Ionisation energy and band gap across films with (11-20) faces

What follows is a table of 7 films with (11-20) faces. The ionisation energy and band gap in it were calculated at the PW91 level with VASP. Before these calculations, the structures had been relaxed with a different method, PBE.

```
crystal           crystal structure             film  ionisation energy (eV)  band gap (eV)
Hg2PBr(11-20)                   R3m            8.7 Å                    5.51            1.4
LiNbO3(11-20)                   R3c           10.4 Å                    6.74            3.1
GaInSbAs(11-20)                 R3m            8.8 Å                    4.78            0.8
Ga2CS(11-20)                    R3m            7.0 Å                    5.25            1.0
Si2Sn(11-20)                   P3m1  6.2 Å, H-capped                    4.87            1.5
CaCd2As2(11-20)               P-3m1            4.5 Å                    4.75            1.1
Li2TaSbO6(11-20)                R-3           10.4 Å                    7.18            2.3
```

- The highest ionisation energy in the table belongs to Li2TaSbO6(11-20) (7.18 eV). The lowest belongs to CaCd2As2(11-20) (4.75 eV).
- As a rough rule, crystals with a higher ionisation energy here also tend to have a larger band gap, though not in every case.
- Compare Hg2PBr(11-20) with Si2Sn(11-20). Although Hg2PBr(11-20) has the higher ionisation energy, 5.51 eV against 4.87 eV, its band gap of 1.4 eV is smaller than that of Si2Sn(11-20), 1.5 eV.